Values: band gap and net spin moment per atom of 10 crystals that contain oxygen, obtained from LAK calculations run in VASP. The crystal structures were relaxed beforehand with r2SCAN. No calculation is needed for the mean atomic mass: the formula gives it.

| crystal | structure | band gap (eV) | net moment per atom (μB) | mean atomic mass (u) |
|---|---|---|---|---|
| Zn4CuO5 | I-4m2 | 0.00 | 0.1 | 41 |
| NaFeSn2O6 | C2/c | 1.94 | 0.5 | 41 |
| LaCrO3 | Pnma | 2.03 | 0.6 | 48 |
| TiTaO4 | I4_1md | 0.22 | 0.2 | 49 |
| TiTaO4 | I-4m2 | 0.00 | 0.1 | 49 |
| TaFeO4 | Cmmm | 1.21 | 0.8 | 50 |
| KRu2BiO6 | Imm2 | 0.00 | 0.4 | 55 |
| La3TiO6 | P-62m | 0.00 | 0.1 | 56 |
| ScFeBi2O6 | R-3 | 1.83 | 0.5 | 61 |
| RuBiO3 | cubic perovskite | 0.00 | 0.2 | 72 |

The 3 crystals that contain iron average 1.66 eV in band gap, the others 0.32 eV. Crystals with a larger band gap mostly have a larger net spin moment per atom as well. Compare NaFeSn2O6 and TaFeO4: the band gap is 1.94 eV against 1.21 eV, so larger for NaFeSn2O6, but the net spin moment per atom of NaFeSn2O6, 0.5 μB, is smaller than the 0.8 μB of TaFeO4.